PBEsol calculations in the unnamed plane-wave code gave the density of states near the Fermi level, maximum shift of a host atom and defect formation energy listed here for 13 arsenic vacancies.

```
crystal    crystal structure                                                defect  DOS within 0.4 eV of the Fermi level (states/eV per atom)  max. shift of a host atom (Å)  defect formation energy (eV)
BaMn2As2              I4/mmm                          As vacancy, cell of 24 atoms                                                       0.50                           0.19                          3.38
In7Sb2As5               Immm            As vacancy (site 1 of 3), cell of 27 atoms                                                       0.44                           0.24                          0.24
BaCuAs              P6_3/mmc                          As vacancy, cell of 23 atoms                                                       0.41                           0.31                          3.36
ZrAs                P6_3/mmc            As vacancy (site 2 of 2), cell of 31 atoms                                                       0.40                           0.09                          3.85
Ta5As4                  I4/m                          As vacancy, cell of 26 atoms                                                       0.40                           0.07                          3.50
Nb2AsC              P6_3/mmc                          As vacancy, cell of 31 atoms                                                       0.39                           0.04                          2.44
ThSc3As4               Pm-3m  As vacancy (next to 4 Sc and 2 Th), cell of 31 atoms                                                       0.38                           0.12                          3.22
HfMoAs2                 Imm2  As vacancy (next to 4 Hf and 2 Mo), cell of 35 atoms                                                       0.36                           0.07                          3.59
In8As5N3               I-4m2            As vacancy (site 1 of 2), cell of 31 atoms                                                       0.24                           0.51                          1.09
Hf3As2S3               P-62m                          As vacancy, cell of 23 atoms                                                       0.23                           0.29                          1.85
In2AsN                   R3m                          As vacancy, cell of 51 atoms                                                       0.17                           0.48                         −0.20
ZnSnSbAs                 R3m                          As vacancy, cell of 27 atoms                                                       0.14                           0.65                          1.26
CsCd4As3                R-3m            As vacancy (4-fold site), cell of 31 atoms                                                       0.13                           1.00                          1.33
```

The maximum shift of a host atom is largest for the As vacancy in CsCd4As3, at 1.00 Å, and smallest for the As vacancy in Nb2AsC, at 0.04 Å. The defect formation energy mostly falls as the maximum shift of a host atom rises: a larger maximum shift of a host atom tends to come with a lower defect formation energy. The trend fails for the As vacancy in BaMn2As2 against the As vacancy in Nb2AsC. With the larger maximum shift of a host atom (0.19 Å against 0.04 Å), the As vacancy in BaMn2As2 has the higher defect formation energy (3.38 eV against 2.44 eV).

The defects are neutral, and their energies are for atoms exchanged with the pure elements.